The table below lists the change in volume per atom, distance to the site's neighbours and gap between filled and empty levels of 15 gold-doped crystals that contain oxygen, calculated with r2SCAN in the unnamed code.

| crystal | crystal structure | defect | change in volume (%) | mean distance to neighbours (Å) | gap between filled and empty levels (eV) |
|---|---|---|---|---|---|
| LiNbO3 | R3c | Au-doped, cell of 40 atoms | 3.17 | 2.55 | 2.588 |
| AlAgO2 | P6_3/mmc | Au-doped, cell of 32 atoms | 0.16 | 2.07 | 1.565 |
| SiO2 | rutile | Au-doped, cell of 48 atoms | 3.64 | 1.99 | 0.996 |
| Bi2SeO2 | I4/mmm | Au-doped, cell of 25 atoms | 6.29 | 2.55 | 0.900 |
| TiO2 | I4_1/amd | Au-doped, cell of 30 atoms | 2.29 | 2.05 | 0.708 |
| MgZnO2 | C2/m | Au-doped, cell of 24 atoms | 4.15 | 2.29 | 0.513 |
| BaZr2SnO6 | Pmm2 | Au-doped, cell of 40 atoms | 0.85 | 2.34 | 0.506 |
| Mg2ZnO3 | P2/m | Au-doped, cell of 48 atoms | 2.04 | 2.28 | 0.503 |
| PbTiO3 | P4mm | Au-doped, cell of 40 atoms | 1.48 | 2.04 | 0.399 |
| ZnO | wurtzite | Au-doped, cell of 36 atoms | 1.58 | 2.25 | 0.261 |
| ZnAlGaO4 | Imma | Au-doped, cell of 28 atoms | 3.16 | 2.13 | 0.000 |
| MgGeO3 | R-3 | Au-doped, cell of 40 atoms | 2.68 | 2.27 | 0.000 |
| SrTiO3 | I4/mcm | Au-doped, cell of 40 atoms | 1.35 | 2.04 | 0.000 |
| Ti2MnNiO6 | R3 | Au-doped, cell of 40 atoms | 1.61 | 2.49 | 0.000 |
| ZnSiO3 | R-3 | Au-doped, cell of 40 atoms | 2.72 | 2.15 | 0.000 |

A near-identical gap between filled and empty levels, 0.513 eV for Au-doped MgZnO2 and 0.506 eV for Au-doped BaZr2SnO6, does not bring a similar change in volume per atom. The values are 4.15 % and 0.85 %. There is no obvious connection between the gap between filled and empty levels and the change in volume per atom of these crystals.